Table of density and volume per atom for crystals of space group R3

Calculated density and volume per atom are given for 11 crystals of space group R3. The calculations used PET-OMAD-S and were run in UPET 0.3.1. The mean atomic mass requires no calculation beyond the formula of each crystal.

| crystal | mean atomic mass (u) | density (g/cm³) | volume per atom (Å³) |
|---|---|---|---|
| AlB5N6 | 13.8 | 3.5 | 6.58 |
| Sc2AlInO6 | 32.8 | 5.0 | 10.97 |
| Zr3Si3N8 | 33.6 | 4.8 | 11.61 |
| SrHfC3N6 | 35.1 | 3.7 | 15.93 |
| Sc2GaInO6 | 37.0 | 5.4 | 11.40 |
| ScGa2InO6 | 39.5 | 6.1 | 10.82 |
| NaTi2BiO6 | 42.4 | 6.0 | 11.64 |
| Sc3GaIn2N6 | 43.2 | 5.1 | 14.01 |
| NaLiTa2O6 | 48.8 | 7.2 | 11.33 |
| Ga3In3WO12 | 48.9 | 7.2 | 11.34 |
| Pt4As7N | 109.9 | 10.8 | 16.93 |

There is a tendency for the mean atomic mass to be higher in crystals whose density is higher, with some exceptions. The tendency does not hold for Sc2AlInO6 compared with SrHfC3N6. With a higher density (5.0 g/cm³, against 3.7 g/cm³ for SrHfC3N6), Sc2AlInO6 has a lower mean atomic mass, 32.8 u against 35.1 u. SrHfC3N6 has heavier atoms than Sc2AlInO6 and is still less dense. The larger volume per atom explains this: 15.93 Å³ against 10.97 Å³, with density equal to mean atomic mass divided by volume per atom. In this table the density is highest for Pt4As7N and lowest for AlB5N6, with values of 10.8 g/cm³ and 3.5 g/cm³.